## Lattice parameter b, density and volume per atom for a set of crystals of space group P2/m that contain carbon

The table below lists the calculated lattice parameter b, density and volume per atom of 6 crystals of space group P2/m that contain carbon. All values were obtained with r2SCAN in the unnamed code.

| crystal | b (Å) | density (g/cm³) | volume per atom (Å³) |
|---|---|---|---|
| TiTaNb2C4 | 3.139 | 8.768 | 10.953 |
| TaNb2C3 | 3.162 | 9.949 | 11.204 |
| ZrTa2C3 | 3.206 | 11.603 | 11.668 |
| Th3B2C3 | 3.792 | 9.664 | 16.189 |
| Ge3C | 3.613 | 5.438 | 17.551 |
| SrNb2C2 | 3.269 | 5.614 | 17.595 |

Of all entries, TiTaNb2C4 shows the smallest lattice parameter b, 3.139 Å, and Th3B2C3 the largest, 3.792 Å. There is a general tendency for the volume per atom to be larger in crystals whose lattice parameter b is larger. An exception is found in Th3B2C3 and SrNb2C2. The lattice parameter b is 3.792 Å for Th3B2C3 and 3.269 Å for SrNb2C2, so Th3B2C3 has the larger lattice parameter b, while its volume per atom, 16.189 Å³, is smaller than that of SrNb2C2, 17.595 Å³.